Here I have collected electronic permittivity, density and static permittivity for 8 crystals of space group I-42d. All values were calculated with PBE, using the unnamed plane-wave code.

```
crystal,electronic relative permittivity,density (g/cm³),static relative permittivity
Hf2GeN4,7.5,8.8,31
HfSi2N4,6.5,6.5,28
MgCdTe2,6.8,4.6,10
ZrSi2N4,6.8,4.5,22
Si2GeN4,5.1,4.2,10
KInSe2,5.2,3.8,11
AlCuS2,6.7,3.4,9
SnS2,5.2,3.3,9
```

Hf2GeN4 has the highest density here, at 8.8 g/cm³, and SnS2 the lowest, at 3.3 g/cm³. Crystals with a higher density tend to have a higher static permittivity as well, though not in every case. The tendency does not hold for MgCdTe2 and KInSe2. Although MgCdTe2 has the higher density, 4.6 g/cm³ compared with 3.8 g/cm³, its static permittivity of 10 is lower than the 11 of KInSe2. Averaged over the 4 crystals that contain nitrogen, the density is 6.0 g/cm³. For the rest it is 3.8 g/cm³.